### Calculated refractive index, minimum direct gap and birefringence of crystals that contain beryllium

We calculated the refractive index, minimum direct gap and birefringence of 7 crystals that contain beryllium with PBE, using Quantum ESPRESSO. The results are collected in the table. Structural relaxation was done beforehand, with PBEsol.

```
crystal    structure  long-wavelength refractive index  minimum direct gap (eV)  birefringence, extraordinary less ordinary index
BeF2          rutile                             1.521                    9.139                                              0.02
Be4TeO7        F-43m                             1.841                    1.484                                              0.00
BeF2        fluorite                             1.594                    7.689                                              0.00
BeTe     zinc blende                             2.746                    3.606                                              0.00
BeF2          P6_222                             1.323                    8.275                                              0.00
BeF2          P3_121                             1.350                    8.666                                              0.00
ZnBe3O4        I-42m                             1.855                    4.491                                             -0.01
```

The largest minimum direct gap in the table belongs to BeF2 (rutile), at 9.139 eV. The smallest belongs to Be4TeO7, at 1.484 eV. There is a tendency for the minimum direct gap to be smaller when the refractive index is higher. One exception is BeF2 (rutile). Its refractive index is higher than that of BeF2 (P6_222) (1.521 against 1.323), and still its minimum direct gap, at 9.139 eV, is larger than that of BeF2 (P6_222), at 8.275 eV. The 4 crystals that contain fluorine have a mean minimum direct gap of 8.442 eV. For the others, the mean is 3.194 eV.